For 11 single layers, the in-plane Young's modulus, mean nearest-neighbour distance and band gap given below were calculated with PBE, using CP2K 2026.2.

| crystal | in-plane Young's modulus (N/m) | mean nearest-neighbour distance (Å) | band gap (eV) |
|---|---|---|---|
| B3P2N | 164 | 1.60 | 0.9 |
| BP | 137 | 1.85 | 0.9 |
| Si5C3 | 127 | 1.86 | 1.4 |
| YClO | 110 | 2.51 | 5.0 |
| TiS3 | 86 | 2.26 | 0.3 |
| Ga3P2N | 74 | 2.00 | 0.9 |
| Al3P2N | 71 | 1.97 | 1.9 |
| Cd2SeS | 58 | 2.71 | 0.4 |
| TaAsSe4 | 46 | 2.55 | 0.0 |
| TiTe2 | 42 | 2.79 | 0.0 |
| CaI2 | 18 | 3.17 | 4.1 |

B3P2N has the highest in-plane Young's modulus in the table, 164 N/m. The lowest value, 18 N/m, belongs to CaI2. Crystals with a larger mean nearest-neighbour distance generally have a lower in-plane Young's modulus. Although YClO has a larger mean nearest-neighbour distance than Al3P2N (2.51 Å and 1.97 Å), its in-plane Young's modulus of 110 N/m is higher than the 71 N/m of Al3P2N. Averaged over the 4 crystals that contain phosphorus, the in-plane Young's modulus is 112 N/m. Over the other crystals it is 70 N/m. YClO and TaAsSe4 have nearly the same mean nearest-neighbour distance (2.51 Å and 2.55 Å) but clearly different values of in-plane Young's modulus (110 N/m and 46 N/m).